**Lattice parameter a, minimum direct gap, minimum optical phonon frequency and maximum zone-centre phonon frequency without LO shift of crystals of space group P-43m that contain selenium**

The following table brings together 13 crystals of space group P-43m that contain selenium, with lattice parameter a, minimum direct gap, minimum optical phonon frequency and maximum zone-centre phonon frequency without LO shift for each, as calculated with PBEsol in the program Quantum ESPRESSO.

```
crystal    a (Å)  minimum direct gap (eV)  min. optical phonon at Γ (cm⁻¹)  max. phonon at Γ, no LO shift (cm⁻¹)
NbAu3Se4   5.989                     0.88                            34.44                                 266.6
Zn4TeSe3   5.745                     0.99                            61.85                                 205.3
VCu3Se4    5.500                     1.23                            73.96                                 347.8
Mg3HgSe4   5.984                     1.31                            37.69                                 293.4
Cs4SeS4    6.904                     1.59                            27.13                                 280.7
NbAg3Se4   6.084                     1.77                            43.59                                 281.9
NbCu3Se4   5.569                     1.78                            75.36                                 316.8
Zn4SeS3    5.425                     1.79                            80.72                                 311.6
Mg3PbSe4   6.147                     1.79                            44.95                                 271.9
Mg3ZnSe4   5.860                     2.08                            70.87                                 304.9
Cs4TiSe4   7.068                     2.18                            23.40                                 329.1
Rb4TiSe4   6.823                     2.26                            27.51                                 329.8
Na3CaYSe4  6.472                     2.68                            35.26                                 260.5
```

At one end of the range stands Cs4TiSe4, whose lattice parameter a of 7.068 Å is the largest here. At the other end is Zn4SeS3, with 5.425 Å. The lattice parameter a and the minimum optical phonon frequency tend to pull in opposite directions: where the lattice parameter a is larger, the minimum optical phonon frequency is usually lower. The trend does not always hold. Mg3PbSe4 has a larger lattice parameter a than NbAu3Se4 (6.147 Å against 5.989 Å), yet its minimum optical phonon frequency is higher: 44.95 cm⁻¹ compared with 34.44 cm⁻¹. The 3 crystals in the table that contain zinc have a mean lattice parameter a of 5.677 Å, compared with 6.254 Å for the rest.